## Mean nearest-neighbour distance and maximum atomic spin moment for films with (110) faces: calculated values

We computed mean nearest-neighbour distance and maximum atomic spin moment with PBEsol in VASP for 11 films with (110) faces, and the table gives the results.

| crystal | crystal structure | film | mean nearest-neighbour distance (Å) | max. spin moment of an atom (μB) |
|---|---|---|---|---|
| Mn2AlCu(110) | Pmmm | 4.3 Å | 2.5121 | 3.210 |
| FeCoNi2(110) | Pmmm | 6.0 Å | 2.4215 | 2.813 |
| CoPt(110) | P4/mmm | 7.5 Å | 2.5347 | 1.981 |
| MnNi(110) | CsCl type | 4.1 Å | 2.4078 | 3.636 |
| FeNi(110) | – | 10 Å, Fe at the surface | 2.4460 | 2.921 |
| FeRh(110) | CsCl type | 12.6 Å | 2.5371 | 3.198 |
| Fe2Pt3Si(110) | – | 11 Å, Si at the surface | 2.5970 | 2.893 |
| CoNiPt2(110) | – | 8 Å, Ni at the surface | 2.5586 | 1.902 |
| NiPt(110) | P4/mmm | 3.8 Å | 2.5137 | 0.777 |
| NiMoSi(110) | half-Heusler | 9.8 Å | 2.3557 | 0.672 |
| CePt(110) | Cmcm | 3.6 Å | 2.7086 | 0.856 |

The maximum atomic spin moment and the mean nearest-neighbour distance appear to vary independently across this table.